The table below lists the mean nearest-neighbour distance and surface energy of 18 films that contain nickel, all calculated with CHGNet 0.3.0 in the chgnet package.

```
crystal           crystal structure    film  mean nearest-neighbour distance (Å)  surface energy (J/m²)
YNi(010)                       Pnma   8.1 Å                                 2.61                  0.867
YNi2B2C(100)                 I4/mmm   5.3 Å                                 1.83                  1.159
MnInNi2(110)                Heusler   6.3 Å                                 2.53                  0.899
CoNiPt(11-20)                  P3m1   5.2 Å                                 2.43                  1.500
La2ZnNiO6(11-20)                R-3   5.5 Å                                 1.98                  0.620
CoNiGe2(010)                 Pmn2_1  10.5 Å                                 2.35                  1.300
NiTe(10-10)               NiAs type  10.3 Å                                 2.60                  0.322
NiPdSi(10-10)                 P-62m  16.0 Å                                 2.33                  1.010
TiNi(010)                    P2_1/m   7.9 Å                                 2.49                  1.285
NiCu(11-20)                    R-3m   4.9 Å                                 2.43                  1.639
NiPtSi2(100)                 Pmn2_1   5.3 Å                                 2.32                  0.954
Ni3IrSi2Ge2(100)               I4mm   6.9 Å                                 2.37                  0.478
FeNiB2(010)                    Amm2   8.7 Å                                 1.95                  1.536
NiSi(010)                      Pnma   5.1 Å                                 2.26                  1.409
MnNi2Sn(110)                Heusler   8.6 Å                                 2.51                  0.672
ZrNiSn(110)            half-Heusler   6.4 Å                                 2.62                  1.074
FeNi(100)                    P4/nmm   6.1 Å                                 2.44                  1.764
NiPt(101)                    P4/mmm  17.4 Å                                 2.62                  1.237
```

I don't see any clear relation between mean nearest-neighbour distance and surface energy in this table. NiTe(10-10) and ZrNiSn(110) are close in mean nearest-neighbour distance, 2.60 Å against 2.62 Å. In surface energy they sit well apart, 0.322 J/m² against 1.074 J/m².